I used CP2K 2026.2 with PBE to calculate the density and minimum optical phonon frequency of 14 crystals of two elements. The table collects the results.

```
crystal     structure  density (g/cm³)  min. optical phonon at Γ (cm⁻¹)
AlP          wurtzite             2.30                            108.2
CO2            P3_221             3.29                            192.8
Li2Te    antifluorite             3.39                            245.1
VAl3           I4/mmm             3.71                            214.6
YC2            I4/mmm             4.47                            320.1
Al2Co          I4/mmm             4.89                            235.5
FeSi2          P4/mmm             4.94                            222.1
Ge7Sn           P-43m             5.09                             62.3
ScTe        NiAs type             5.58                            117.4
SnC              R-3m             6.25                             80.0
SnO2             Pa-3             7.07                             97.8
Bi5Sb3            R3m             8.18                             28.9
LiAu2       CdI2 type            13.49                             34.8
PtBi        NiAs type            13.96                             67.7
```

- In this table the highest density belongs to PtBi, with 13.96 g/cm³, and the lowest density to AlP, with 2.30 g/cm³.
- In most pairs of crystals, the one with the higher minimum optical phonon frequency has the lower density.
- The tendency does not hold for Al2Co and AlP. The minimum optical phonon frequency of Al2Co is higher (235.5 cm⁻¹ against 108.2 cm⁻¹), but its density (4.89 g/cm³) is higher than that of AlP (2.30 g/cm³).
- A mean density of 3.63 g/cm³ is found for the 3 crystals that contain aluminium, against 6.88 g/cm³ for the remaining ones.